The table lists band gap and formation energy for 14 crystals of space group Cc, calculated with PBE in VASP. The column for mean atomic mass is derived from the composition alone.

| crystal | band gap (eV) | formation energy (eV/atom) | mean atomic mass (u) |
|---|---|---|---|
| MgAgAsS3 | 2.041 | -0.5291 | 51 |
| TaSbO5 | 2.046 | -2.0654 | 55 |
| Ag2GeS3 | 0.339 | -0.2215 | 64 |
| ZrSi2N4 | 1.783 | -1.0754 | 29 |
| Hf2SiN4 | 2.314 | -1.3395 | 63 |
| AsPO5 | 2.684 | -1.4531 | 27 |
| Si5GeN8 | 4.103 | -0.9215 | 23 |
| LaPd3I2N2 | 0.000 | -0.2288 | 92 |
| Ga3As2P | 0.615 | -0.3681 | 65 |
| MgMnZnN3 | 0.000 | -0.3098 | 31 |
| In2Se3 | 0.618 | -0.5244 | 93 |
| GeCO4 | 3.500 | -1.2103 | 25 |
| Ge2SnN4 | 0.647 | 0.1752 | 46 |
| ZrHfSi3 | 0.000 | -0.5722 | 71 |

Splitting the table into the 3 crystals that contain oxygen and the remainder gives mean band gaps of 2.743 eV and 1.133 eV, respectively. On the whole, band gap decreases as formation energy increases. Entries with a higher formation energy mostly show a smaller band gap. Ge2SnN4 and ZrHfSi3 deviate from this tendency. Ge2SnN4 has the higher formation energy of the two (0.1752 eV/atom against -0.5722 eV/atom), yet its band gap is larger than that of ZrHfSi3 (0.647 eV against 0.000 eV).